**Films with (11-20) faces that contain ruthenium: mean nearest-neighbour distance and surface energy**

For 11 films with (11-20) faces that contain ruthenium, the mean nearest-neighbour distance and surface energy listed here come from calculations with SevenNet-l3i5, carried out in SevenNet.

| crystal | crystal structure | film | mean nearest-neighbour distance (Å) | surface energy (J/m²) |
|---|---|---|---|---|
| Ru(11-20) | hcp | 9.5 Å | 2.64 | 3.177 |
| IrRu(11-20) | R-3m | 6.7 Å | 2.62 | 2.910 |
| Co3Ru4(11-20) | R-3m | 3.9 Å | 2.33 | 2.795 |
| RuMo(11-20) | WC type | 9.7 Å | 2.60 | 2.641 |
| CoRu(11-20) | R-3m | 9.0 Å | 2.48 | 2.606 |
| TiNbAl2Ru4(11-20) | R-3m | 10.7 Å | 2.57 | 2.207 |
| PtRu(11-20) | WC type | 4.1 Å | 2.52 | 2.013 |
| Al4CoRu(11-20) | R-3m | 6.1 Å | 2.41 | 1.285 |
| Al4CuRu(11-20) | R-3m | 6.1 Å | 2.47 | 1.272 |
| CoRuSi2Sb2(11-20) | R3m | 4.2 Å | 2.36 | 0.742 |
| MgRuN2(11-20) | R3m | 8.2 Å | 1.90 | 0.611 |

As a rule, crystals with a larger mean nearest-neighbour distance here also have a higher surface energy, though the pattern is not without exceptions. Not every crystal follows suit. Although PtRu(11-20) exceeds Co3Ru4(11-20) in mean nearest-neighbour distance, with 2.52 Å against 2.33 Å, its surface energy of 2.013 J/m² is lower than that of Co3Ru4(11-20), which is 2.795 J/m². Of all the crystals listed, Ru(11-20) has the largest mean nearest-neighbour distance, namely 2.64 Å, and MgRuN2(11-20) the smallest, namely 1.90 Å.